Computed defect formation energy and maximum gap near the Fermi level of point defects in crystals that contain phosphorus

Below are 8 point defects in crystals that contain phosphorus with their defect formation energy and maximum gap near the Fermi level. Each value was calculated in GPAW with PBE.

| crystal | crystal structure | defect | defect formation energy (eV) | max. gap near the Fermi level (eV) |
|---|---|---|---|---|
| In4AsP3 | P-43m | As vacancy, cell of 31 atoms | 2.6 | 0.703 |
| In2SbP | P3m1 | Sb-on-P antisite, cell of 36 atoms | 0.1 | 0.227 |
| Al6Sb2AsP3 | C2 | As-on-Sb antisite, cell of 36 atoms | -0.8 | 0.921 |
| RuP4 | P-1 | Ru vacancy (site 1 of 2), cell of 29 atoms | 1.9 | 0.400 |
| Al7As3P4 | R3m | As vacancy (site 3 of 3), cell of 41 atoms | 3.7 | 0.560 |
| BP | wurtzite | P-on-B antisite, cell of 36 atoms | 3.0 | 0.779 |
| Al4AsP3 | Cm | As interstitial, cell of 49 atoms | 3.5 | 0.791 |
| Al4SbAsP2 | P-42m | As vacancy, cell of 31 atoms | 3.1 | 0.405 |

The defect formation energy does not follow the maximum gap near the Fermi level in any clear way in these data. All defects carry no charge. Atoms are exchanged with the pure elements when computing the energies.